Using GPAW 26.7.0, we computed the band gaps of 14 crystals of space group P1 at the PBEsol level. The results are listed in the table. The geometries underlying these results were relaxed with PBE in a preceding step. The mean atomic mass listed in the table is not a calculated quantity but follows directly from the chemical formula.

```
crystal,band gap (eV),mean atomic mass (u)
Li3SbTe4O12,2.380,42.25
Li3NbTe4O12,2.950,40.81
TaNbSb2O10,2.073,48.38
CoCuAs2P2,0.000,55.71
Li3VTe4O12,1.924,38.71
Li3TaTe4O12,2.982,45.21
TaNb2VO10,1.577,41.26
Al2GaInSb4,0.228,90.69
In5BAs4P2,0.000,78.88
In5AsP3N,0.000,75.60
ScAl5WO12,2.907,29.25
ZrHfTi2S8,0.490,51.83
Mg2ZnCdTe4,1.238,92.10
Al7Sb3As3P,1.231,57.85
```

The band gap grows steadily along Li3VTe4O12 1.924 eV, Li3NbTe4O12 2.950 eV, Li3TaTe4O12 2.982 eV, a series in which one element descends through its group while the rest of the composition is unchanged. The band gap and the mean atomic mass are inversely correlated: where the band gap is larger, the mean atomic mass is usually lower.

Comparing Mg2ZnCdTe4 and CoCuAs2P2 shows a deviation from this behaviour, since Mg2ZnCdTe4 combines a larger band gap (1.238 eV against 0.000 eV) with a mean atomic mass that is higher (92.10 u against 55.71 u). A mean band gap of 2.399 eV is found for the 7 crystals that contain oxygen, and one of 0.455 eV for all others.